Crystals of space group C2/m: shear modulus and volume per atom

Here are 14 crystals of space group C2/m. The columns show shear modulus and volume per atom. These are calculated values. The method is MACE-MPA-0, and the program is MACE 0.3.16. The atomic mass values are not results of the calculations. They follow from the composition in the formula. Calculations like these leave one question open. Can each crystal actually be made? They do not say, and some crystals here are only predicted.

```
crystal     mean atomic mass (u)  shear modulus (GPa)  volume per atom (Å³)
Ti3AlN4                     28.3                150.3                 9.375
Hf5NbN6                     89.1                118.3                11.571
Sn4TeSeS2                   93.2                 18.8                27.629
YScN2                       40.5                141.0                13.219
ScZnAu6                    161.5                 17.6                17.797
Mg4HfSnO8                   37.3                 68.0                12.011
Cd4TeSeS2                   90.0                 22.6                23.531
Fe3Co2                      57.1                 92.2                11.688
AlInS3                      47.6                 24.1                21.487
NbAs2                       80.9                 75.5                18.075
CsLaNi4As4                  80.6                 22.6                19.761
CrWB8                       32.2                218.9                 8.084
Sc5Ga2N7                    33.0                117.6                10.962
Al2NiB6                     19.7                 45.5                 8.201
```

A higher shear modulus mostly goes with a smaller volume per atom. The link is not strict. An exception is YScN2 compared with Al2NiB6. Its shear modulus is higher: 141.0 GPa versus 45.5 GPa. Its volume per atom is larger: 13.219 Å³ versus 8.201 Å³. AlInS3 and ScZnAu6 likewise go against the tendency. The shear modulus of AlInS3 is 24.1 GPa, and that of ScZnAu6 is 17.6 GPa. The higher shear modulus belongs to AlInS3. Even so, AlInS3 has the larger volume per atom. Its value is 21.487 Å³, compared with 17.797 Å³ for ScZnAu6. Split the table into two groups. The 3 crystals that contain sulfur have a mean shear modulus of 21.8 GPa. The rest average 97.0 GPa. CrWB8 has the highest shear modulus in the table, at 218.9 GPa. ScZnAu6 has the lowest, at 17.6 GPa.